**Crystals of space group Fm-3m: volume per atom, density and formation energy**

These are my PBEsol results from VASP 6.6.1 for 11 crystals of space group Fm-3m, listing the volume per atom, density and formation energy of each.

\begin{tabular}{lrrr}
\hline
crystal & volume per atom (Å³) & density (g/cm³) & formation energy (eV/atom) \\
\hline
Ca2FeH6 & 9.25 & 2.8 & -0.6233 \\
CaLaNi2C6 & 11.55 & 5.3 & 1.4341 \\
TaFe3 & 12.30 & 11.8 & -0.1264 \\
La2ScRuO6 & 12.48 & 6.9 & -2.8277 \\
Ba2TaInO6 & 14.17 & 7.8 & -2.8071 \\
Sr2HfPbO6 & 14.37 & 7.6 & -2.5958 \\
Li6MgCl8 & 17.51 & 2.2 & -1.8881 \\
Cs2CdPbF6 & 19.93 & 5.8 & -2.4858 \\
Ag6Br3N & 21.24 & 7.0 & 0.2313 \\
Cs2CuPbBr6 & 32.29 & 5.2 & -1.2363 \\
Na2PdI6 & 35.36 & 4.8 & -0.7389 \\
\hline
\end{tabular}

The formation energy ranges from −2.8277 eV/atom for La2ScRuO6 up to 1.4341 eV/atom for CaLaNi2C6. I can't see any clear relation between the density and the formation energy in this table.

The density of La2ScRuO6 (6.9 g/cm³) is very close to that of Ag6Br3N (7.0 g/cm³). Their formation energy is not: I get −2.8277 eV/atom and 0.2313 eV/atom. Taking only the 3 crystals that contain oxygen, the average formation energy is −2.7435 eV/atom. The remaining crystals average −0.6792 eV/atom.